## Crystals of space group R-3m that contain indium: band gaps

The table holds 8 crystals of space group R-3m that contain indium. It lists their band gaps. Elk was used to compute these with PBEsol. The mean atomic mass is not a calculated result. It follows from the formula.

```
crystal    band gap (eV)  mean atomic mass (u)
NaInO2             2.030                    42
InAlN2             1.974                    42
Sc3In2N5           1.141                    43
ScInN2             1.830                    47
LiIn4F5            0.000                    56
In2Ni3Se2          0.000                    81
InTlS2             0.362                    96
In                 0.000                   115
```

Split the table by whether the crystals contain nitrogen. The 3 that do have a mean band gap of 1.648 eV. The rest have 0.478 eV. The mean atomic mass mostly falls as the band gap grows. A few crystals may break this pattern. InTlS2 and LiIn4F5 go against this tendency. InTlS2 has the larger band gap, 0.362 eV against 0.000 eV. Yet its mean atomic mass is higher, 96 u against 56 u.